### Single layers: mean nearest-neighbour distance, effective electron mass, band gap and effective hole mass

The table lists mean nearest-neighbour distance, effective electron mass, band gap and effective hole mass for 11 single layers. All values were calculated with PBEsol in VASP.

```
crystal        mean nearest-neighbour distance (Å)  electron mass (mₑ)  band gap (eV)  hole mass (mₑ)
SrBiSe2F                                     2.629                 0.1           0.73             0.1
HgSbSe2S                                     2.468                 0.2           0.76             0.3
In2Sb2Te2SeS3                                2.619                 0.6           0.91             0.5
PbBi2Te4                                     3.111                 0.1           0.98             0.2
Zn3SiPb2Cl18                                 2.386                 1.5           1.52             3.4
ZnPbCl6                                      2.462                 1.4           1.78             3.8
Mg3CdO4                                      1.992                 0.5           1.80             2.2
Sn3SO6                                       1.856                 0.5           2.17             1.0
Zr2HfSnO8                                    2.093                 0.4           2.74             2.2
LiBiCl4                                      2.631                 0.5           2.83             1.1
ZnCdF4                                       2.084                 0.6           3.86             3.1
```

Crystals with a larger effective electron mass mostly have a larger effective hole mass as well. Compare In2Sb2Te2SeS3 with Zr2HfSnO8. The effective electron mass is 0.6 mₑ for In2Sb2Te2SeS3 and 0.4 mₑ for Zr2HfSnO8, so it is larger for In2Sb2Te2SeS3. The effective hole mass is 0.5 mₑ for In2Sb2Te2SeS3 and 2.2 mₑ for Zr2HfSnO8, which is smaller for In2Sb2Te2SeS3. The 3 crystals that contain zinc have a mean effective electron mass of 1.2 mₑ. The other crystals have a mean effective electron mass of 0.4 mₑ.